I calculated the band gap and mean nearest-neighbour distance of 12 sheets that contain gallium with PBEsol, using GPAW, and the table lists the results.

```
crystal         band gap (eV)  mean nearest-neighbour distance (Å)
Ga8SeS7                  2.43                                 2.35
Al4Ga2TeSe5              1.95                                 2.47
Ga2InSe3                 1.77                                 2.49
Al3Ga5Te4Se2S2           1.67                                 2.46
Ga4TeSe3                 1.62                                 2.48
GaIn2Sb3S9               0.98                                 2.57
GaSb3Te2S4               0.52                                 2.60
Al2GaIn3Te3Se3           0.52                                 2.61
LiGaSeS                  0.49                                 2.40
AlGa2In3Te3Se3           0.48                                 2.61
Ga2BiSb3Te9              0.28                                 2.90
GaSb3Te2Se3S             0.21                                 2.70
```

I see a general tendency for the band gap to be smaller in crystals whose mean nearest-neighbour distance is larger. The band gap of Ga2InSe3 is larger than that of LiGaSeS (1.77 eV against 0.49 eV), even though Ga2InSe3 has the larger mean nearest-neighbour distance (2.49 Å against 2.40 Å).